# Table of mean nearest-neighbour distance and surface energy for a set of films with (100) faces

The table below lists the mean nearest-neighbour distance and surface energy of 13 films with (100) faces, as calculated with MEAM in LAMMPS.

| crystal | crystal structure | film | mean nearest-neighbour distance (Å) | surface energy (J/m²) |
|---|---|---|---|---|
| FeCo(100) | C2/m | 12.7 Å | 2.422 | 2.423 |
| MnFe6(100) | C2/m | 4.4 Å | 2.476 | 2.393 |
| Fe4Co(100) | C2/m | 17.1 Å | 2.439 | 2.363 |
| VPd3(100) | I4/mmm | 7.6 Å | 2.681 | 2.180 |
| FeCoNi(100) | I4mm | 6.2 Å | 2.406 | 2.160 |
| Ni3Pd2(100) | C2/m | 11.2 Å | 2.557 | 1.750 |
| Ni6Pt(100) | C2/m | 15.0 Å | 2.491 | 1.748 |
| NiPt(100) | C2/m | 4.4 Å | 2.559 | 1.710 |
| Al3CoNi2(100) | Cmmm | 6.1 Å | 2.428 | 1.645 |
| NiCu2(100) | Immm | 6.2 Å | 2.463 | 1.565 |
| Al2CoNi(100) | P2_1 | 9.2 Å | 2.375 | 1.526 |
| NiCu5(100) | C2/m | 15.0 Å | 2.499 | 1.442 |
| Al5Ni(100) | C2/m | 20.0 Å | 2.672 | 0.653 |

The data do not show any evident connection between the mean nearest-neighbour distance and the surface energy. Among all entries, the mean nearest-neighbour distance is largest for VPd3(100), with 2.681 Å, and smallest for Al2CoNi(100), with 2.375 Å.